In this section I turn to 7 crystals that contain lead. Their density and band gap, as listed below, come from calculations with PBE that I carried out in the unnamed code.

| crystal | density (g/cm³) | band gap (eV) |
|---|---|---|
| Ni6Pb2B (P-62m) | 10.49 | 0.0 |
| BaSrZrPbO6 (Pmm2) | 6.67 | 1.4 |
| Ni2CuPb (P3m1) | 11.22 | 0.0 |
| WPbO4 (I4_1/a) | 8.03 | 3.4 |
| TaSnPb2O6 (P4/mmm) | 9.45 | 0.0 |
| HfPbO3 (I4/m) | 8.09 | 2.5 |
| Ti2SnPbO6 (P4/mmm) | 6.94 | 1.3 |

By and large, band gap and density run against each other in this table. A counterexample: WPbO4 (band gap 3.4 eV, density 8.03 g/cm³) and BaSrZrPbO6 (band gap 1.4 eV, density 6.67 g/cm³). The band gap of WPbO4 is larger, yet its density is higher.

I note that volumes from PBE tend to be slightly larger than measured ones, which makes the densities slightly too low.